The gap between filled and empty levels, maximum shift of a host atom and defect formation energy of 18 point defects in crystals that contain molybdenum fill the table below. None of these numbers is measured. The unnamed code computes them all with PBE+D3(BJ).

| crystal | crystal structure | defect | gap between filled and empty levels (eV) | max. shift of a host atom (Å) | defect formation energy (eV) |
|---|---|---|---|---|---|
| Mo4Se5S3 | Cm | Se vacancy (site 5 of 5), cell of 23 atoms | 0.207 | 0.1 | 3.1 |
| Mo2Te2SeS | P3m1 | Se-on-Te antisite (site 2 of 2), cell of 24 atoms | 0.457 | 0.0 | -0.7 |
| WMoSe2S2 | P3m1 | O interstitial, cell of 37 atoms | 0.058 | 1.5 | 0.3 |
| MoSeS | Cm | Mo vacancy (next to 2 S and 4 Se), cell of 23 atoms | 0.017 | 0.5 | 5.4 |
| WMo3SeS7 | P3m1 | S vacancy (site 2 of 7), cell of 47 atoms | 0.468 | 0.1 | 3.5 |
| W2Mo2TeSe7 | P3m1 | Se vacancy (site 5 of 7), cell of 35 atoms | 0.692 | 0.1 | 3.3 |
| W3MoS8 | Imm2 | S vacancy (site 1 of 4), cell of 23 atoms | 0.435 | 0.1 | 3.5 |
| Mo2SeS3 | P3m1 | S vacancy (site 3 of 3), cell of 23 atoms | 0.038 | 0.0 | 3.5 |
| WMoSe3S | Cm | Mo interstitial, cell of 25 atoms | 0.000 | 1.0 | 2.9 |
| W3MoSeS7 | P3m1 | Se interstitial, cell of 49 atoms | 0.139 | 1.5 | 2.8 |
| Mo3TeSeS4 | Cm | Te interstitial, cell of 28 atoms | 0.428 | 1.6 | 5.0 |
| WMo3Se4S4 | Cm | Se vacancy (site 2 of 4), cell of 23 atoms | 0.369 | 0.1 | 3.1 |
| WMoTe2S2 | P-6m2 | S vacancy, cell of 23 atoms | 0.000 | 0.0 | 4.0 |
| WMo3Se6S2 | P3m1 | Se interstitial, cell of 37 atoms | 0.163 | 1.4 | 2.5 |
| WMoSeS3 | P3m1 | Se vacancy, cell of 23 atoms | 0.464 | 0.1 | 2.8 |
| WMoS4 | P-6m2 | S vacancy (next to 3 Mo), +2.25% biaxial strain in the (0001) plane, cell of 23 atoms | 0.000 | 0.0 | 3.6 |
| Mo4TeSe4S3 | P3m1 | S vacancy (site 1 of 3), cell of 47 atoms | 0.000 | 0.1 | 3.6 |
| MoS2 | P6_3/mmc | S-on-Mo antisite, cell of 24 atoms | 0.000 | 0.1 | 2.8 |

The defect formation energy and the gap between filled and empty levels show no clear relation in this table. The defect formation energy ranges from -0.7 eV for the Se-on-Te antisite in Mo2Te2SeS up to 5.4 eV for the Mo vacancy in MoSeS. These are neutral defects, with energies given for atoms exchanged with the pure elements.